### Crystals of space group P3m1 that contain nitrogen: density, lattice parameter a and density of states near the Fermi level

Below, 12 crystals of space group P3m1 that contain nitrogen are compared by their density, lattice parameter a and density of states near the Fermi level. Every entry is a calculated result, obtained with PBE in SIESTA 5.4.2.

| crystal | density (g/cm³) | a (Å) | DOS within 0.2 eV of the Fermi level (states/eV per atom) |
|---|---|---|---|
| TaW3CN3 | 15.371 | 2.9183 | 0.393 |
| HfTaNbN3 | 12.258 | 3.1609 | 0.398 |
| ZrW3N4 | 11.369 | 3.0731 | 0.599 |
| HfMo2CN2 | 10.387 | 3.1026 | 0.521 |
| TiTaN | 10.357 | 3.0433 | 0.274 |
| HfTiMoN3 | 9.521 | 3.1159 | 0.535 |
| NbRuN | 8.843 | 3.2214 | 0.714 |
| ZrHfTiN3 | 8.835 | 3.1767 | 0.353 |
| Ga2SbN | 5.594 | 3.7622 | 0.323 |
| Ga2AsN | 5.335 | 3.6579 | 0.145 |
| Ga2PN | 4.660 | 3.5754 | 0.085 |
| AlB3As2N2 | 4.300 | 3.1676 | 0.035 |

Where the density of states near the Fermi level is higher, the density is mostly higher too. The tendency does not hold for NbRuN and TaW3CN3. Of the two, NbRuN has the higher density of states near the Fermi level, at 0.714 states/eV per atom compared with 0.393 states/eV per atom. Its density, however, is lower: 8.843 g/cm³ compared with 15.371 g/cm³. The density of states near the Fermi level increases at every step of the series Ga2PN 0.085 states/eV per atom, Ga2AsN 0.145 states/eV per atom, Ga2SbN 0.323 states/eV per atom.